Calculated volume per atom and lattice parameter c of crystals of the WC type

Here we collect 16 crystals of the WC type and their volume per atom and lattice parameter c. Every value was calculated with PBEsol, using CP2K 2026.2.

```
crystal,volume per atom (Å³),c (Å)
TiTe,21.0,3.64
NbC,11.5,2.87
MoC,10.3,2.82
WC,10.3,2.83
AuPt,16.1,4.78
RhRu,13.6,4.30
MoSb,19.9,3.61
TaS,15.0,3.31
YNb,22.7,5.25
MoP,14.3,3.19
HfTe,23.3,3.89
AlP,16.7,3.05
HfMn,17.4,4.40
YTe,28.8,4.03
ZrTe,23.9,3.89
VN,8.4,2.63
```

The largest volume per atom in the table belongs to YTe (28.8 Å³), the smallest volume per atom to VN (8.4 Å³). On the whole, the lattice parameter c and the volume per atom go up together: a larger lattice parameter c tends to come with a larger volume per atom. RhRu and MoSb do not follow this. The lattice parameter c of RhRu is larger (4.30 Å versus 3.61 Å), but its volume per atom of 13.6 Å³ is smaller than the 19.9 Å³ of MoSb. The 4 crystals that contain tellurium have a mean volume per atom of 24.2 Å³, the others one of 14.7 Å³. The volume per atom shows no steady trend as we step down the group: TiTe 21.0 Å³, ZrTe 23.9 Å³, HfTe 23.3 Å³.